Computed band gap and density of crystals that contain lanthanum

Calculations with OFR2, run in VASP, gave the band gap and density of 6 crystals that contain lanthanum, which are listed in the table.

```
crystal    structure  band gap (eV)  density (g/cm³)
La2O3          P-3m1          3.850              6.8
LaLuAl2O6     P4/mmm          3.314              7.5
La2S3          P-3m1          2.355              4.8
La2Se3         P-3m1          1.940              5.9
LaN2          I4/mmm          0.000              6.6
LaO2          I4/mmm          0.000              7.1
```

Comparing the density with the band gap gave no clear pattern for the crystals in the table. The band gap decreased step by step along La2O3 3.850 eV, La2S3 2.355 eV, La2Se3 1.940 eV, where only one element changed, going down its group.